### Calculated outward shift of the neighbours, defect formation energy, maximum shift of a host atom and gap between filled and empty levels of sulfur vacancies

We calculated the outward shift of the neighbours, defect formation energy, maximum shift of a host atom and gap between filled and empty levels of 9 sulfur vacancies using r2SCAN as implemented in VASP. The table below collects the values.

| crystal | crystal structure | defect | mean outward shift of neighbours (Å) | defect formation energy (eV) | max. shift of a host atom (Å) | gap between filled and empty levels (eV) |
|---|---|---|---|---|---|---|
| ZrSnS4 | Imma | S vacancy (next to 1 Sn and 2 Zr), cell of 23 atoms | 0.091 | 2.3 | 0.49 | 0.155 |
| Sr4Se3S | Pm-3m | S vacancy, cell of 31 atoms | 0.045 | 5.3 | 0.04 | 0.244 |
| FeS2 | Pnnm | S vacancy, cell of 23 atoms | -0.010 | 2.4 | 0.24 | 0.333 |
| PbS | rock salt | S vacancy, cell of 31 atoms | -0.063 | 1.1 | 0.06 | 0.000 |
| PbSnS2 | Pmmm | S vacancy (next to 6 Sn), cell of 23 atoms | -0.064 | 2.3 | 0.13 | 0.000 |
| KCSN | Pbcm | S vacancy, cell of 31 atoms | -0.157 | 1.4 | 0.33 | 4.577 |
| MgCdS2 | R-3m | S vacancy, cell of 27 atoms | -0.188 | 3.0 | 0.64 | 1.835 |
| MgSO4 | Cmcm | S vacancy, cell of 35 atoms | -0.409 | 9.9 | 1.12 | 4.586 |
| LiHS | Pmc2_1 | S vacancy (site 1 of 2), cell of 23 atoms | -1.454 | 2.6 | 1.46 | 4.352 |

Among these crystals, the S vacancy in LiHS had the largest maximum shift of a host atom, at 1.46 Å, and the S vacancy in Sr4Se3S the smallest, at 0.04 Å. Where the outward shift of the neighbours was larger, the maximum shift of a host atom was usually smaller. Not every pair followed this tendency. The S vacancy in ZrSnS4 had the larger outward shift of the neighbours (0.091 Å against -0.063 Å for the S vacancy in PbS), yet its maximum shift of a host atom was larger: 0.49 Å against 0.06 Å.